# Maximum shift of a host atom, defect formation energy and outward shift of the neighbours of point defects in crystals that contain selenium

For each of 10 point defects in crystals that contain selenium, the maximum shift of a host atom, defect formation energy and outward shift of the neighbours were calculated with MACE-MPA-0+D3(BJ), using MACE, and are entered in the table.

| crystal | crystal structure | defect | max. shift of a host atom (Å) | defect formation energy (eV) | mean outward shift of neighbours (Å) |
|---|---|---|---|---|---|
| Mo2Te2SeS | P3m1 | Se-on-Te antisite (site 2 of 2), cell of 24 atoms | 0.042 | -0.71 | -0.033 |
| Zn2SeS | P-4m2 | S-on-Se antisite, cell of 32 atoms | 0.088 | -0.38 | -0.088 |
| W4TeSe7 | Pm | Te-on-Se antisite (site 7 of 7), cell of 24 atoms | 0.058 | 0.83 | 0.040 |
| SnSeS | P3m1 | Sn-on-S antisite (site 1 of 2), cell of 24 atoms | 0.128 | 1.30 | -0.035 |
| Bi4Se3 | R-3m | Se vacancy (6-fold site), cell of 27 atoms | 0.216 | 2.18 | -0.203 |
| Mo4TeSe7 | P3m1 | Mo vacancy (site 1 of 4), cell of 47 atoms | 0.199 | 2.71 | -0.129 |
| Mo2TeSe2S | P2_1/m | S vacancy, cell of 23 atoms | 0.078 | 3.10 | -0.007 |
| ZrHf3Te2Se6 | Pm | Se vacancy (site 5 of 6), cell of 23 atoms | 0.225 | 3.41 | 0.158 |
| Mo2TeSe3 | P3m1 | Se-on-Mo antisite (next to 6 Se), cell of 24 atoms | 0.234 | 3.72 | 0.121 |
| Al2SeS | P-6m2 | Al-on-S antisite, cell of 72 atoms | 0.392 | 3.85 | 0.366 |

Most crystals with a higher defect formation energy have a larger maximum shift of a host atom too, but the trend is not strict. Compare the S vacancy in Mo2TeSe2S with the Sn-on-S antisite in SnSeS: the S vacancy in Mo2TeSe2S has the higher defect formation energy (3.10 eV against 1.30 eV) but the smaller maximum shift of a host atom (0.078 Å against 0.128 Å). Of all entries, the Al-on-S antisite in Al2SeS shows the highest defect formation energy (3.85 eV) and the Se-on-Te antisite in Mo2Te2SeS the lowest (-0.71 eV). Each defect is neutral, and its energy assumes atoms are exchanged with the pure elements.